### Notes on crystals that contain tungsten: band gap, mean nearest-neighbour distance and effective hole mass

The table below covers 10 crystals that contain tungsten. Its columns give the band gap, mean nearest-neighbour distance and effective hole mass. None of these values was measured. They come from PBE+D3(BJ) calculations in VASP. Mean atomic mass comes straight from the chemical formula, not from the calculations. A word on band gaps: PBE+D3(BJ) usually gives values below the measured ones.

| crystal | band gap (eV) | mean atomic mass (u) | mean nearest-neighbour distance (Å) | hole mass (mₑ) |
|---|---|---|---|---|
| WMo3Se8 (Imm2) | 0.762 | 91.95 | 2.529 | 0.927 |
| Au2WS4 (P-42m) | 0.729 | 100.86 | 2.330 | 0.690 |
| WMo2Se4S2 (Cm) | 0.819 | 83.97 | 2.469 | 0.829 |
| W3MoTeSe4S3 (Pm) | 0.689 | 98.93 | 2.473 | 0.883 |
| W2Te3Se (P-6m2) | 0.440 | 138.24 | 2.679 | 0.560 |
| WMoS4 (Cm) | 0.830 | 68.01 | 2.401 | 0.666 |
| WMoTeSe3 (Pmn2_1) | 0.699 | 107.38 | 2.563 | 1.115 |
| WMoS4 (Pmma) | 0.770 | 68.01 | 2.401 | 0.682 |
| W2Mo2Se3S5 (Cm) | 0.837 | 79.73 | 2.431 | 0.769 |
| W2TeS3 (P-3m1) | 0.297 | 98.58 | 2.466 | 0.699 |

W2Mo2Se3S5 has the largest band gap in the table, at 0.837 eV. W2TeS3 has the smallest band gap, at 0.297 eV. Compare the band gap with the mean atomic mass. On the whole, a larger band gap comes with a lower mean atomic mass. The tendency does not always hold. For WMoTeSe3 the band gap is 0.699 eV, for W2TeS3 it is 0.297 eV. The mean atomic mass of WMoTeSe3 is 107.38 u, which is higher than the 98.58 u of W2TeS3.